Calculated maximum atomic spin moment and volume per atom, crystals of space group R3

This table holds maximum atomic spin moment and volume per atom of 15 crystals of space group R3. None of it is measured. I calculated everything with PBEsol in VASP.

```
crystal,max. spin moment of an atom (μB),volume per atom (Å³)
LaInNi2O6,0.294,10.7
TiAl2BiO6,0.810,10.3
BaSrLaRuO6,1.955,15.0
Mn3MoGe4,2.093,13.6
MnFeBiSbO6,3.496,11.8
Sc2FeRuO6,3.539,10.8
CaTiFe2O6,3.592,10.7
In2FeRuO6,3.618,11.3
HfTiFeNiO6,3.629,10.6
Mn2BiSbO6,3.665,12.1
V2MnGaO6,4.106,9.9
Mn3WO6,4.212,11.0
Mn3TeO6,4.345,11.4
NaLiMn2Cl6,4.425,21.2
GdGa3O6,6.779,10.8
```

I find no clear relation between the maximum atomic spin moment and the volume per atom in this table. Mn3TeO6 and NaLiMn2Cl6 have nearly the same maximum atomic spin moment, 4.345 μB and 4.425 μB, but clearly different volumes per atom: 11.4 Å³ and 21.2 Å³. GdGa3O6 has the largest maximum atomic spin moment in the table, 6.779 μB. LaInNi2O6 has the smallest, 0.294 μB.